### Calculated formation energy and elastic constant C44 of crystals that contain germanium

For 9 crystals that contain germanium, the formation energy and elastic constant C44 were calculated with PET-OMat-S+D3(BJ), using UPET 0.3.1. The results are given in the following table. The mean atomic mass given in the table was not a result of the calculations but followed directly from the chemical formula.

| crystal | structure | mean atomic mass (u) | formation energy (eV/atom) | C44 (GPa) |
|---|---|---|---|---|
| Cs2GePbI6 | Fm-3m | 130.7 | -1.1932 | 5.91 |
| HfGeSn3Se5S5 | P3m1 | 77.5 | -0.5996 | 8.38 |
| Si6GeSn5 | P3m1 | 69.6 | 0.1366 | 28.07 |
| GeSeS | P6_3mc | 61.2 | -0.2375 | 11.60 |
| Ge3SeS5 | P3m1 | 50.8 | -0.3172 | 7.18 |
| MgCdGe2P4 | I-4 | 50.7 | -0.1912 | 46.74 |
| ZrGe5N8 | R-3m | 40.5 | -0.2779 | 130.93 |
| Ge3N4 | P6_3/m | 39.1 | -0.2014 | 60.71 |
| MgGeN2 | P3m1 | 31.2 | -0.5363 | 57.34 |

Among these crystals, Cs2GePbI6 had the lowest elastic constant C44 (5.91 GPa) and ZrGe5N8 the highest (130.93 GPa). On the whole, the mean atomic mass decreased as the elastic constant C44 increased, so that crystals with a higher elastic constant C44 mostly had a lower mean atomic mass. This did not hold for Si6GeSn5 and Ge3SeS5. The elastic constant C44 of Si6GeSn5, 28.07 GPa, exceeded that of Ge3SeS5, 7.18 GPa, but the mean atomic mass of Si6GeSn5 was higher, at 69.6 u against 50.8 u. Separating the 3 crystals that contain nitrogen from the others gave a mean elastic constant C44 of 82.99 GPa for the former and 17.98 GPa for the latter.